Calculated maximum shift of a host atom and density of states near the Fermi level of silicon vacancies

Here we compare 7 silicon vacancies. For each, the table gives the maximum shift of a host atom and density of states near the Fermi level. These were calculated with PBEsol, using GPAW 26.7.0.

| crystal | crystal structure | defect | max. shift of a host atom (Å) | DOS within 0.4 eV of the Fermi level (states/eV per atom) |
|---|---|---|---|---|
| NbAlSiC | R3m | Si vacancy, cell of 27 atoms | 0.135 | 0.33 |
| Si5C | P-6m2 | Si vacancy (site 4 of 5), cell of 35 atoms | 0.512 | 0.20 |
| Si2GeC | P3m1 | Si vacancy (site 1 of 4), cell of 31 atoms | 0.453 | 0.19 |
| WSiGe | I4mm | Si vacancy, cell of 26 atoms | 0.218 | 0.35 |
| Si4Ge3C | Amm2 | Si vacancy (next to 1 C), cell of 31 atoms | 0.696 | 0.20 |
| TaSiC2 | P6_3mc | Si vacancy, cell of 31 atoms | 0.191 | 0.35 |
| Si3Ge2C | P3m1 | Si vacancy (next to 4 Ge), cell of 23 atoms | 0.409 | 0.23 |

The largest maximum shift of a host atom in the table is that of the Si vacancy in Si4Ge3C. The smallest is that of the Si vacancy in NbAlSiC. The maximum shift of a host atom and the density of states near the Fermi level tend to move in opposite directions. A larger maximum shift of a host atom mostly comes with a lower density of states near the Fermi level. Compare the Si vacancy in WSiGe with the Si vacancy in NbAlSiC. The maximum shift of a host atom of the Si vacancy in WSiGe is larger, 0.218 Å against 0.135 Å. But the density of states near the Fermi level of the Si vacancy in WSiGe is higher, 0.35 states/eV per atom against 0.33 states/eV per atom.